Table contents: band gap and effective hole mass of 9 crystals that contain nitrogen, from LDA calculations performed with CP2K 2026.2. Crystal structures were relaxed beforehand with rev-vdW-DF2. Mean atomic mass is determined by the formula and was not computed.

| crystal | structure | band gap (eV) | hole mass (mₑ) | mean atomic mass (u) |
|---|---|---|---|---|
| BSbN2 | P-3m1 | 1.434 | 0.6 | 40.15 |
| InBN2 | Pmmn | 0.592 | 0.3 | 38.41 |
| AlGa2N3 | Cmcm | 1.772 | 0.4 | 34.74 |
| B2SbN3 | P-3m1 | 0.362 | 0.6 | 30.90 |
| YAlB2N4 | P3m1 | 0.458 | 1.2 | 24.19 |
| Al2GaBN4 | P3m1 | 1.671 | 0.5 | 23.82 |
| Al2GaBN4 | Pmm2 | 1.797 | 2.1 | 23.82 |
| AlGa2B3N6 | R3 | 2.116 | 1.2 | 23.57 |
| AlBN2 | Pmm2 | 2.660 | 1.7 | 16.45 |

Crystals with a higher mean atomic mass tend to have a smaller band gap. For BSbN2 and B2SbN3 the trend does not hold: BSbN2 has the higher mean atomic mass (40.15 u, 30.90 u for B2SbN3), and its band gap of 1.434 eV is larger than the 0.362 eV of B2SbN3.

A further deviation occurs for AlGa2N3 and YAlB2N4. With mean atomic mass values of 34.74 u and 24.19 u, AlGa2N3 has the higher mean atomic mass, yet its band gap (1.772 eV) is larger than that of YAlB2N4 (0.458 eV). AlBN2 has the largest band gap in the table (2.660 eV), and B2SbN3 has the smallest band gap (0.362 eV).